**Calculated effective hole mass, band gap and effective electron mass for crystals that contain copper**

The table below lists the effective hole mass, band gap and effective electron mass of 7 crystals that contain copper, which I calculated with AM05 in VASP 6.6.1. Before these calculations I had relaxed all crystal structures with r2SCAN. I did not calculate the mean atomic mass. It is fixed by the formula of each crystal. Band gaps from AM05 are usually smaller than measured ones.

| crystal | structure | mean atomic mass (u) | hole mass (mₑ) | band gap (eV) | electron mass (mₑ) |
|---|---|---|---|---|---|
| TlCu7O4 | C2/m | 59.4 | 0.546 | 0.6 | 0.20 |
| Sr2Cu2SeSF2 | P4mm | 56.4 | 0.740 | 1.4 | 0.28 |
| InCu7O4 | C2/m | 52.0 | 1.401 | 0.4 | 0.19 |
| Al3CuP2Se2 | P-4m2 | 45.5 | 0.549 | 0.9 | 0.40 |
| Cu3PS3 | R3c | 45.4 | 0.617 | 1.2 | 0.48 |
| NaCu7O4 | C2/m | 44.3 | 1.043 | 0.8 | 1.56 |
| LiCu7O4 | C2/m | 43.0 | 0.473 | 0.9 | 2.17 |

- As a rule in this table, a larger effective electron mass goes together with a lower mean atomic mass.
- I note TlCu7O4 against InCu7O4 as an exception: the effective electron mass is 0.20 mₑ vs. 0.19 mₑ, so the effective electron mass of TlCu7O4 is larger, while its mean atomic mass, 59.4 u, is higher than the 52.0 u I get for InCu7O4.
- The effective electron mass ranges from 0.19 mₑ for InCu7O4 to 2.17 mₑ for LiCu7O4.